**Sommerfeld coefficient, quasiparticle mass enhancement and maximum lasting d-shell moment computed for crystals that contain cobalt**

Calculations with PBEsol+DMFT in w2dynamics 1.1.5 on the bands of Quantum ESPRESSO 7.5 were carried out for 17 crystals that contain cobalt, and the resulting Sommerfeld coefficient, quasiparticle mass enhancement and maximum lasting d-shell moment are tabulated below. Relaxation of the crystal structures had been carried out with PBEsol in advance. DMFT describes the paramagnet at 600 K.

| crystal | Sommerfeld coefficient γ (mJ/(K²·mol of atoms)) | mass enhancement | max. lasting moment of a d shell (μB) |
|---|---|---|---|
| Co2NiPt (P4/mmm) | 25.09 | 2.885 | 1.2 |
| CoNi (R-3m) | 15.73 | 2.249 | 0.9 |
| Co3Pt (Cu3Au type) | 15.33 | 2.374 | 0.9 |
| Co2NiRh (Pmm2) | 14.51 | 2.193 | 0.9 |
| Co7Ni (Fm-3m) | 13.67 | 2.171 | 0.7 |
| AlCoNiIr (Pmmm) | 5.52 | 1.750 | 0.7 |
| TiNb2Co4Ag (R-3m) | 4.79 | 1.641 | 0.5 |
| Al3Co4Ge (Pmmm) | 3.88 | 1.543 | 0.3 |
| Al4Co3Ni2Ru3 (P2/m) | 3.73 | 1.534 | 0.4 |
| Co2Si (P6_3/mmc) | 3.38 | 1.497 | 0.3 |
| CoW (Pmma) | 2.39 | 1.238 | 0.2 |
| Sc2CoPb (P4/mmm) | 2.29 | 1.331 | 0.3 |
| Al7Co3Ni2Pt2 (P2/m) | 2.23 | 1.500 | 0.4 |
| In2Co (I4/mcm) | 2.05 | 1.401 | 0.2 |
| CoGe2 (I4/mcm) | 1.31 | 1.238 | 0.1 |
| CoCN2 (P6_3/mmc) | 1.15 | 1.589 | 0.3 |
| CaCo2Si2 (I4/mmm) | 1.10 | 1.206 | 0.1 |

A tendency is seen for the maximum lasting d-shell moment to be larger in crystals whose quasiparticle mass enhancement is larger. An exception is CoCN2: its quasiparticle mass enhancement is larger than that of Al7Co3Ni2Pt2 (1.589 against 1.500), yet its maximum lasting d-shell moment is smaller (0.3 μB against 0.4 μB). For the 3 crystals that contain platinum, the quasiparticle mass enhancement averages 2.253. The remaining crystals average 1.613.